Band gaps across crystals that contain calcium

Take 18 crystals that contain calcium. Their band gaps, as listed below, were obtained from LDA calculations in GPAW. The atoms were not relaxed in these runs. That step had been done before, with PBE+D3(BJ). Keep in mind that the mean atomic mass is not computed. It is fixed by the formula.

```json
[
  {"crystal": "Ca2CdSnF8 (P4mm)", "band gap (eV)": 2.04, "mean atomic mass (u)": 38.60},
  {"crystal": "CaMgH4O4 (C2/m)", "band gap (eV)": 3.87, "mean atomic mass (u)": 13.24},
  {"crystal": "K2CaH2I2 (P4/mmm)", "band gap (eV)": 3.16, "mean atomic mass (u)": 53.44},
  {"crystal": "K2CaH2Br2 (P4/mmm)", "band gap (eV)": 3.19, "mean atomic mass (u)": 40.01},
  {"crystal": "CaLuH2N (P-6m2)", "band gap (eV)": 0.00, "mean atomic mass (u)": 46.21},
  {"crystal": "CaZnSn2O4 (I4mm)", "band gap (eV)": 1.50, "mean atomic mass (u)": 50.86},
  {"crystal": "CaI2 (CdI2 type)", "band gap (eV)": 3.25, "mean atomic mass (u)": 97.96},
  {"crystal": "Ca4SbI5 (I4/mmm)", "band gap (eV)": 1.66, "mean atomic mass (u)": 91.66},
  {"crystal": "CaCdF4 (P4/nmm)", "band gap (eV)": 2.13, "mean atomic mass (u)": 38.08},
  {"crystal": "Ca2SnPbF8 (P4mm)", "band gap (eV)": 3.27, "mean atomic mass (u)": 46.50},
  {"crystal": "CaScH2N (P-6m2)", "band gap (eV)": 0.48, "mean atomic mass (u)": 20.21},
  {"crystal": "CaGeF4 (P4/nmm)", "band gap (eV)": 4.08, "mean atomic mass (u)": 31.45},
  {"crystal": "SrCa2SnF8 (P4mm)", "band gap (eV)": 3.67, "mean atomic mass (u)": 36.54},
  {"crystal": "CaMgBr2Cl2 (Cm)", "band gap (eV)": 4.16, "mean atomic mass (u)": 49.18},
  {"crystal": "Ca4BiI5 (I4/mmm)", "band gap (eV)": 1.60, "mean atomic mass (u)": 100.38},
  {"crystal": "CaPbI4 (P2/m)", "band gap (eV)": 2.68, "mean atomic mass (u)": 125.81},
  {"crystal": "K2CaH2Cl2 (P4/mmm)", "band gap (eV)": 3.17, "mean atomic mass (u)": 27.31},
  {"crystal": "CaTiCl2O2 (Pmm2)", "band gap (eV)": 1.38, "mean atomic mass (u)": 31.81}
]
```

CaMgBr2Cl2 has the largest band gap here, 4.16 eV. CaLuH2N has the smallest, 0.00 eV. Now compare the mean atomic mass with the band gap. In this table there is no clear relation between them. The mean atomic mass of CaLuH2N is 46.21 u. That of Ca2SnPbF8 is 46.50 u, nearly the same. But their band gap values, 0.00 eV and 3.27 eV, are clearly apart.